### Data set on crystals that contain nitrogen: minimum direct gaps

In the table, 15 crystals that contain nitrogen are listed together with their minimum direct gaps, obtained from LDA calculations performed in SIESTA 5.4.2. Prior to these calculations, the structures had been relaxed using PBEsol. No calculation is involved in the mean atomic mass, which is determined by the formula.

| crystal | structure | mean atomic mass (u) | minimum direct gap (eV) |
|---|---|---|---|
| Sc3In5N8 | P-42m | 51.3 | 1.34 |
| Ga2InN3 | P-3m1 | 49.4 | 1.06 |
| ScInN2 | P4/mmm | 46.9 | 0.86 |
| YSc3In2N6 | C2/m | 44.8 | 0.62 |
| Sc2GaInN4 | P2_1/m | 41.3 | 1.30 |
| ScAl2InN4 | P4mm | 33.7 | 0.66 |
| Si5PbN8 | R-3m | 32.8 | 0.96 |
| GaAlN2 | P4/mmm | 31.2 | 2.05 |
| ZnSiN2 | R3m | 30.4 | 0.91 |
| ZnSiN2 | Pna2_1 | 30.4 | 3.98 |
| Si3Ge3N8 | P-6 | 29.6 | 3.29 |
| ScAl3Ga2N6 | Cm | 29.1 | 3.31 |
| GaAl3N4 | P3m1 | 25.8 | 3.54 |
| NaPN2 | I-42d | 20.5 | 4.67 |
| ScAlB2N4 | P3m1 | 18.7 | 2.18 |

The smallest minimum direct gap was calculated for YSc3In2N6, 0.62 eV, whereas NaPN2 reaches the largest minimum direct gap in the set, 4.67 eV. When the crystals are compared in pairs, the one with the higher mean atomic mass usually has the smaller minimum direct gap. A counterexample is Sc3In5N8, whose mean atomic mass (51.3 u) is higher than that of ScAl2InN4 (33.7 u) but whose minimum direct gap (1.34 eV) is larger than the value for ScAl2InN4 (0.66 eV). The 6 crystals that contain indium have a mean minimum direct gap of 0.97 eV, against 2.77 eV for the rest.